### Calculated basal-plane Drude plasma energy and density of states near the Fermi level of crystals that contain carbon

We begin with a table of 18 crystals that contain carbon and their basal-plane Drude plasma energy and density of states near the Fermi level. The values come from calculations with r2SCAN, carried out in the unnamed code.

```
crystal  structure  basal-plane Drude plasma energy (eV)  DOS within 0.2 eV of the Fermi level (states/eV per atom)
WSi2C3        P3m1                                  3.18                                                        0.2
TaWC2         P3m1                                  3.44                                                        0.6
ZrHf2C3      P-3m1                                  3.54                                                        0.1
W2MoC3       P-6m2                                  3.61                                                        0.2
TaSiC2         R3m                                  3.82                                                        0.4
Hf3C2         R-3m                                  3.86                                                        0.5
NbAlC          R3m                                  4.00                                                        0.2
ZrVC2         R-3m                                  4.25                                                        0.4
HfNbC          R3m                                  4.29                                                        0.6
Ta3WC2        P3m1                                  4.49                                                        0.3
NbVCS          R3m                                  4.53                                                        0.6
TiRuCN        P3m1                                  4.58                                                        0.5
AlWMoC        P3m1                                  4.76                                                        0.6
TiVC2         R-3m                                  4.80                                                        0.4
HfMo2C3      P-3m1                                  5.03                                                        0.5
Hf3C2N      I4/mmm                                  5.86                                                        0.2
TiTaCN         R3m                                  7.50                                                        0.3
TaNbC2      P4/mmm                                  7.85                                                        0.3
```

If we compare the basal-plane Drude plasma energy with the density of states near the Fermi level, no clear pattern appears in this set of crystals. The mean basal-plane Drude plasma energy is 5.98 eV for the 3 crystals that contain nitrogen, and 4.36 eV for those that do not.

The basal-plane Drude plasma energy ranges from 3.18 eV for WSi2C3 to 7.85 eV for TaNbC2. The basal-plane Drude plasma energy is almost the same for Ta3WC2 and NbVCS, at 4.49 eV and 4.53 eV. Their densities of states near the Fermi level, 0.3 states/eV per atom and 0.6 states/eV per atom, differ clearly.